Calculated work function and mean nearest-neighbour distance of single layers

For 10 single layers, the work function and mean nearest-neighbour distance were calculated with vdW-DF-cx in SIESTA 5.4.2. The values are collected in the following table.

| crystal | work function (eV) | mean nearest-neighbour distance (Å) |
|---|---|---|
| Sb | 3.914 | 2.86 |
| VPt2Te6 | 4.721 | 2.72 |
| Sn3S2 | 4.462 | 2.61 |
| HfMoSe4 | 5.753 | 2.60 |
| NbMoSe4 | 5.587 | 2.57 |
| VPt2Se6 | 5.346 | 2.54 |
| TiSnS4 | 6.235 | 2.48 |
| Nb2PdS6 | 5.713 | 2.41 |
| V2FeO6 | 6.660 | 1.91 |
| Mn2FeO6 | 7.257 | 1.89 |

The work function ranges from 3.914 eV for Sb to 7.257 eV for Mn2FeO6. For most pairs of crystals, the one with the larger work function has the smaller mean nearest-neighbour distance. HfMoSe4 and VPt2Se6 run against this tendency. HfMoSe4 has the larger work function of the two (5.753 eV and 5.346 eV), while its mean nearest-neighbour distance is larger (2.60 Å and 2.54 Å).